This table contains calculated band gap and mean nearest-neighbour distance for 8 crystals of space group C2/m. Method: PBE+D3(BJ). Program: GPAW.

```
crystal      band gap (eV)  mean nearest-neighbour distance (Å)
MnCo2O6               0.00                                1.882
HfPt2SnS8             0.54                                2.433
SiSn3S8               1.13                                2.441
Nb4FeSe8              0.00                                2.496
ZrSnS4                0.00                                2.556
Sc2Sb2Te3S3           0.18                                2.683
As2Te3                0.15                                2.745
ZrTiTe4               0.00                                2.791
```

HfPt2SnS8 and SiSn3S8 have nearly the same mean nearest-neighbour distance (2.433 Å and 2.441 Å), but their band gap differs clearly: 0.54 eV and 1.13 eV. Between mean nearest-neighbour distance and band gap there is no evident correlation here. The 3 crystals that contain tin have a mean band gap of 0.56 eV, the remaining ones a mean of 0.07 eV.